**Results for point defects in crystals that contain antimony: defect formation energy, outward shift of the neighbours and maximum shift of a host atom**

Each row gives the calculated defect formation energy, outward shift of the neighbours and maximum shift of a host atom for one of 10 point defects in crystals that contain antimony. The calculations used PET-OMAD-S, run in UPET.

```
crystal     crystal structure                                                      defect  defect formation energy (eV)  mean outward shift of neighbours (Å)  max. shift of a host atom (Å)
In6SbAs2P3              P-4m2                         Sb-on-As antisite, cell of 24 atoms                          0.45                                  0.12                           0.12
InAlSb2                 P-4m2                         In-on-Al antisite, cell of 32 atoms                          0.08                                  0.12                           0.12
InSb                     Cmcm                  In vacancy (site 1 of 2), cell of 23 atoms                          0.79                                 −0.04                           1.17
Cu4SbAs                  P4mm  Cu vacancy (next to 1 As, 4 Cu and 4 Sb), cell of 23 atoms                          0.09                                 −0.02                           0.06
Ni2SbAs                 P-6m2                                Sb vacancy, cell of 31 atoms                          2.01                                  0.03                           0.09
In2SbAs                 P-4m2                                As vacancy, cell of 31 atoms                          2.16                                 −0.40                           0.59
BiSbTe3                     –                  Bi-on-Sb antisite, sheet, cell of 20 atoms                         −0.27                                  0.05                           0.08
Ga4Sb3P                 P-43m                                Sb vacancy, cell of 31 atoms                          2.42                                 −0.36                           0.94
Ga3Sb2As                 P3m1                         Ga-on-As antisite, cell of 24 atoms                          1.44                                 −0.06                           0.08
AlIn2SbP2                I4mm           Sb-on-P antisite (next to 5 In), cell of 30 atoms                         −0.05                                  0.32                           1.69
```

The defect formation energy and the outward shift of the neighbours broadly move in opposite directions across the table. The Sb vacancy in Ni2SbAs and the In vacancy in InSb depart from this. The Sb vacancy in Ni2SbAs has the higher defect formation energy (2.01 eV against 0.79 eV), yet its outward shift of the neighbours is larger (0.03 Å against −0.04 Å). The largest outward shift of the neighbours in the table belongs to the Sb-on-P antisite in AlIn2SbP2 (0.32 Å), the smallest to the As vacancy in In2SbAs (−0.40 Å).